## Calculated density, formation energy and volume per atom for crystals that contain silver

Calculated with PBE in VASP 6.6.1, the density, formation energy and volume per atom of 12 crystals that contain silver are collected in the table below.

| crystal | density (g/cm³) | formation energy (eV/atom) | volume per atom (Å³) |
|---|---|---|---|
| KAgH2O2 (Amm2) | 3.66 | −0.821 | 13.700 |
| Rb3Cr2AgO8 (P-3m1) | 3.92 | −1.809 | 18.047 |
| Al5Ag (C2/m) | 4.01 | −0.010 | 16.735 |
| GaAgO2 (Cmmm) | 5.71 | −1.095 | 15.250 |
| Al2In3Ag3 (P-6m2) | 7.05 | 0.104 | 21.251 |
| SrAgBi (P6_3/mmc) | 7.23 | −0.616 | 30.980 |
| Ag6IClO2 (P4/mmm) | 7.23 | −0.118 | 19.333 |
| CuAgSn2 (P-3m1) | 7.84 | 0.001 | 21.641 |
| AgSnN (P6_3mc) | 7.86 | 0.435 | 16.933 |
| Cu3Ag2PdSn2 (Pm) | 9.42 | −0.054 | 16.531 |
| Ni4CuAgSn2 (P4/mmm) | 9.43 | −0.091 | 14.160 |
| Co7Ag2Sn2Bi (P3m1) | 10.19 | 0.281 | 14.592 |

Across the table, knowing the formation energy of a crystal says little about its volume per atom.

As with all such calculations, the results say nothing about whether every crystal here can be made, and some are only on paper.